The table below collects the Debye temperature, bulk modulus and density for 7 crystals that contain oxygen, computed with MACE-MPA-0 in MACE 0.3.16.

```json
[
  {"crystal": "LaSeO", "structure": "Cmce", "elastic Debye temperature (K)": 287, "bulk modulus (GPa)": 86.9, "density (g/cm³)": 6.176},
  {"crystal": "MgZnGeO4", "structure": "I2_12_12_1", "elastic Debye temperature (K)": 426, "bulk modulus (GPa)": 104.4, "density (g/cm³)": 4.251},
  {"crystal": "HfTi2WO8", "structure": "Cm", "elastic Debye temperature (K)": 374, "bulk modulus (GPa)": 145.0, "density (g/cm³)": 5.981},
  {"crystal": "MgZnCd2S3O", "structure": "Pm", "elastic Debye temperature (K)": 244, "bulk modulus (GPa)": 48.1, "density (g/cm³)": 4.026},
  {"crystal": "CsRbAl2As2O7", "structure": "Imm2", "elastic Debye temperature (K)": 291, "bulk modulus (GPa)": 43.8, "density (g/cm³)": 3.591},
  {"crystal": "Si3Sn9O16", "structure": "C222", "elastic Debye temperature (K)": 283, "bulk modulus (GPa)": 68.8, "density (g/cm³)": 5.604},
  {"crystal": "Hf3WO8", "structure": "C222", "elastic Debye temperature (K)": 321, "bulk modulus (GPa)": 159.3, "density (g/cm³)": 8.253}
]
```

As a rough rule in this table, a higher density goes along with a higher bulk modulus, with some exceptions. Take LaSeO and MgZnGeO4, though. The density of LaSeO is higher, 6.176 g/cm³ to 4.251 g/cm³, but its bulk modulus, at 86.9 GPa, is lower than the 104.4 GPa of MgZnGeO4. If we look down the bulk modulus column, Hf3WO8 has the highest bulk modulus, 159.3 GPa, while CsRbAl2As2O7 has the lowest bulk modulus, 43.8 GPa.